A look at gap between filled and empty levels, defect formation energy, maximum atomic spin moment and maximum shift of a host atom in antimony vacancies in crystals that contain oxygen

Calculations with PBEsol, run in VASP 6.6.1, supplied the gap between filled and empty levels, defect formation energy, maximum atomic spin moment and maximum shift of a host atom of the 6 antimony vacancies in crystals that contain oxygen collected in the table below.

| crystal | crystal structure | defect | gap between filled and empty levels (eV) | defect formation energy (eV) | max. spin moment of an atom (μB) | max. shift of a host atom (Å) |
|---|---|---|---|---|---|---|
| BSbO4 | I-4 | Sb vacancy, cell of 23 atoms | 0.05 | 10.64 | 0.919 | 0.73 |
| BaSb2O6 | P-31m | Sb vacancy, cell of 26 atoms | 0.32 | 13.55 | 0.574 | 0.28 |
| Na3SbO3 | I-43m | Sb vacancy, cell of 27 atoms | 0.00 | 8.10 | 0.576 | 0.26 |
| NaSbO3 | R-3 | Sb vacancy, cell of 39 atoms | 0.28 | 13.37 | 0.579 | 0.40 |
| CdSb2O6 | P-31m | Sb vacancy, cell of 26 atoms | 0.00 | 12.78 | 0.594 | 0.31 |
| Cd2Sb2O7 | Fd-3m | Sb vacancy, cell of 43 atoms | 0.00 | 12.91 | 0.730 | 0.64 |

Broadly speaking, a higher defect formation energy goes hand in hand with a larger gap between filled and empty levels in this table. The trend does not always hold. The Sb vacancy in Cd2Sb2O7 has a higher defect formation energy than the Sb vacancy in BSbO4 (12.91 eV against 10.64 eV), yet its gap between filled and empty levels is smaller: 0.00 eV compared with 0.05 eV.

The defect energies assume neutral defects and atoms that are exchanged with the pure elements.